**Table of volume per atom and band gap for crystals that contain germanium**

The table lists the volume per atom and band gap of 8 crystals that contain germanium, calculated with rSCAN in GPAW. Mean atomic masses are taken from the formula and were not calculated.

```
crystal           mean atomic mass (u)  volume per atom (Å³)  band gap (eV)
Si2GeSnO8 (Immm)                 31.29                 9.210            3.4
GeSiC2 (P3m1)                    31.18                11.139            2.1
LiMg2Ge (F-43m)                  32.05                18.713            0.0
GeS (rock salt)                  52.34                19.473            0.0
V2GeC (P6_3/mmc)                 46.63                11.736            0.0
Mg2CuGe (F-43m)                  46.20                17.054            0.0
Mg2AgGe (F-43m)                  57.28                19.071            0.0
Mg2AuGe (F-43m)                  79.55                18.653            0.0
```

Where the volume per atom is larger, the band gap is mostly smaller.